We run r2SCAN+rVV10 calculations in VASP on 7 films with (111) faces and collect their density of states near the Fermi level and work function in the table below. The geometry comes from another method: we relax each crystal structure with PBEsol before computing anything else.

| crystal | crystal structure | film | DOS within 0.2 eV of the Fermi level (states/eV per atom) | work function (eV) |
|---|---|---|---|---|
| AgPt3(111) | Cu3Au type | 4.5 Å | 1.13 | 5.4 |
| ZnPt3(111) | Cu3Au type | 6.7 Å | 0.90 | 5.3 |
| Fe3Pd(111) | Cu3Au type | 6.4 Å | 1.05 | 4.8 |
| Ga3Au2Sb(111) | – | 14 Å, Sb at the surface | 0.32 | 4.4 |
| W(111) | bcc | 16.4 Å | 0.45 | 4.4 |
| LaB6(111) | Pm-3m | 9.5 Å | 0.08 | 4.1 |
| Rb2WCl6(111) | Fm-3m | 5.7 Å | 1.32 | 4.0 |

Knowing the density of states near the Fermi level of a crystal here tells us little about its work function. Of all these crystals, LaB6(111) shows the lowest density of states near the Fermi level at 0.08 states/eV per atom, while Rb2WCl6(111) reaches 1.32 states/eV per atom, the highest density of states near the Fermi level here.